Computed maximum atomic spin moments of crystals of three elements

We run PBE calculations in CP2K on 14 crystals of three elements and collect their maximum atomic spin moments in the table below. Before these calculations, we relax the crystal structures with a different method, PBE+D3(BJ). Unlike the other columns, the mean atomic mass follows from the formula rather than from the calculations.

| crystal | structure | mean atomic mass (u) | max. spin moment of an atom (μB) |
|---|---|---|---|
| ReSeS | Imm2 | 99 | 0.5 |
| V2Te3Se | P-3m1 | 94 | 1.2 |
| NiIBr | R3m | 88 | 1.3 |
| VTeSe | P-3m1 | 86 | 1.1 |
| VMoSe4 | P2_1/m | 77 | 0.9 |
| ReMo3S8 | P-6m2 | 61 | 0.3 |
| VWS4 | R3m | 61 | 0.9 |
| VSnS4 | P-3m1 | 50 | 1.4 |
| NiRhCl6 | C2 | 47 | 1.0 |
| V2SeS3 | P3m1 | 46 | 0.6 |
| VSbCl8 | Cmmm | 46 | 0.0 |
| VSbF8 | C2/m | 32 | 1.1 |
| TiAlO3 | P3m1 | 25 | 1.0 |
| Na2VF6 | P-3m1 | 23 | 1.1 |

In this table, mean atomic mass and maximum atomic spin moment don't track each other in any clear way. If we scan the maximum atomic spin moment column, VSnS4 comes out on top and VSbCl8 ends up at the bottom.